For this exercise we took 9 crystals that contain strontium and calculated their band gaps with HSE06@PBE, using GPAW 26.7.0. The results are in the table. The structures used here came from an earlier relaxation with LDA. The mean atomic mass in the table was not a result of the calculations. It followed directly from the chemical formula.

| crystal | structure | mean atomic mass (u) | band gap (eV) |
|---|---|---|---|
| SrCaHf2O6 | P4/mmm | 58 | 5.6 |
| SrSnO3 | P4/mbm | 51 | 3.7 |
| SrCaS2 | R-3m | 48 | 3.4 |
| SrAu2O4 | I4_1/a | 78 | 3.4 |
| Sr2HfSnO6 | I4/m | 57 | 6.3 |
| SrAu2S4 | I4_1/a | 87 | 1.7 |
| Sr2MgWO6 | I4/m | 48 | 4.9 |
| SrZrN2 | R-3m | 52 | 1.3 |
| BaSrZr2O6 | Pmm2 | 50 | 5.2 |

Sorting the crystals by band gap did not put the mean atomic mass in any clear order. The largest band gap in the table belonged to Sr2HfSnO6, with 6.3 eV, and the smallest to SrZrN2, with 1.3 eV.